# Worked example: mean nearest-neighbour distances of crystals of two elements

In this exercise we work with 19 crystals of two elements, whose mean nearest-neighbour distances were computed at the SevenNet-l3i5+D3(BJ) level in SevenNet 0.13.0. Keep in mind that the mean atomic mass follows from the formula alone.

| crystal | mean nearest-neighbour distance (Å) | mean atomic mass (u) |
|---|---|---|
| CO2 (P4_12_12) | 1.385 | 14.67 |
| Si3N4 (Fd-3m) | 1.805 | 20.04 |
| TiO2 (P6_3/mmc) | 1.816 | 26.62 |
| Sc2O3 (P-3m1) | 2.103 | 27.58 |
| Ga2O3 (C2/m) | 1.878 | 37.49 |
| Y2O3 (P2_1/m) | 2.263 | 45.16 |
| BaH2 (Pnma) | 2.631 | 46.45 |
| SnO2 (P6_222) | 1.943 | 50.24 |
| BaS2 (I4/mmm) | 2.457 | 67.15 |
| ZnSe (P6_3mc) | 2.453 | 72.18 |
| Cs2S3 (Cmc2_1) | 2.629 | 72.40 |
| InP (zinc blende) | 2.552 | 72.90 |
| SiSn (Pmma) | 2.484 | 73.40 |
| GaSe (P6_3mc) | 2.459 | 74.35 |
| PtO2 (CdI2 type) | 2.052 | 75.69 |
| InSe (P6_3/mmc) | 2.658 | 96.90 |
| RbI (CsCl type) | 3.798 | 106.18 |
| WSe2 (P6_3/mmc) | 2.538 | 113.93 |
| CdI2 (P3m1) | 3.003 | 122.07 |

Of all entries, RbI shows the largest mean nearest-neighbour distance (3.798 Å), while CO2 shows the smallest (1.385 Å). As a rule, though not without exceptions, a higher mean atomic mass goes together with a larger mean nearest-neighbour distance in this table. Compare PtO2 with BaH2. With 75.69 u against 46.45 u, PtO2 has the higher mean atomic mass, and still its mean nearest-neighbour distance is smaller: 2.052 Å against 2.631 Å.